**Computed ionisation energy, minimum direct gap and electron affinity of films that contain selenium**

Using VASP 6.6.1 with rev-vdW-DF2, we computed the ionisation energy, minimum direct gap and electron affinity of 6 films that contain selenium. The results are listed in the table. The atomic positions and cell shapes came from an earlier relaxation with r2SCAN.

<table>
<tr><th>crystal</th><th>crystal structure</th><th>film</th><th>ionisation energy (eV)</th><th>minimum direct gap (eV)</th><th>electron affinity (eV)</th></tr>
<tr><td>InAgSe2(110)</td><td>I-42d</td><td>4.3 Å</td><td>6.03</td><td>1.933</td><td>4.2</td></tr>
<tr><td>ZnCdSe2(11-20)</td><td>P3m1</td><td>6.2 Å</td><td>6.00</td><td>1.782</td><td>4.2</td></tr>
<tr><td>CdPbSe2(10-10)</td><td>P6_3mc</td><td>11.0 Å</td><td>5.49</td><td>1.317</td><td>4.2</td></tr>
<tr><td>Ca2TeSe(11-20)</td><td>R3m</td><td>9.5 Å</td><td>5.31</td><td>2.257</td><td>3.1</td></tr>
<tr><td>Ge6TeSe5(010)</td><td>Cm</td><td>11.9 Å</td><td>5.14</td><td>1.058</td><td>4.3</td></tr>
<tr><td>Pb3TeSe2(010)</td><td>C2/c</td><td>19.8 Å</td><td>4.85</td><td>0.393</td><td>4.5</td></tr>
</table>

When the crystals were compared, those with a larger minimum direct gap mostly also had a higher ionisation energy. Ca2TeSe(11-20) and ZnCdSe2(11-20) went against this. With 2.257 eV, Ca2TeSe(11-20) had a larger minimum direct gap than ZnCdSe2(11-20), which had 1.782 eV. Even so, the ionisation energy of Ca2TeSe(11-20), 5.31 eV, was lower than that of ZnCdSe2(11-20), 6.00 eV.